### Maximum zone-centre phonon frequency without LO shift and elastic constant C12 of crystals that contain carbon

For 13 crystals that contain carbon, the maximum zone-centre phonon frequency without LO shift and elastic constant C12 were calculated with PET-OMat-S, using UPET. The results are given in the following table.

| crystal | structure | max. phonon at Γ, no LO shift (cm⁻¹) | C12 (GPa) |
|---|---|---|---|
| CaV2C2 | P4mm | 685.7 | 50.4 |
| Cs4AgRhC4 | P-3m1 | 1759.9 | 19.0 |
| ZrNbSiC | R3m | 593.3 | 105.0 |
| Ti4CN3 | I4/mmm | 648.9 | 130.0 |
| MgHfOs2C4 | P4mm | 1201.2 | 154.2 |
| LuFe2B2C | I4/mmm | 1281.8 | 160.7 |
| Co6GeSnC2 | P4/mmm | 683.6 | 152.5 |
| Ta3Al3C5 | P6_3/mmc | 864.1 | 133.0 |
| TiGeSnC | P3m1 | 649.0 | 59.1 |
| Ti4AlCdC2 | P-6m2 | 644.4 | 73.1 |
| TaSiC | P3_212 | 508.2 | 318.3 |
| Hf6AlSiC4 | P-6m2 | 625.9 | 90.8 |
| Si8PbC | R3m | 730.0 | 49.4 |

In this table the elastic constant C12 and the maximum zone-centre phonon frequency without LO shift show no clear relation. It should be recorded that calculations of this type do not settle whether the crystals can be made, and some have not been made.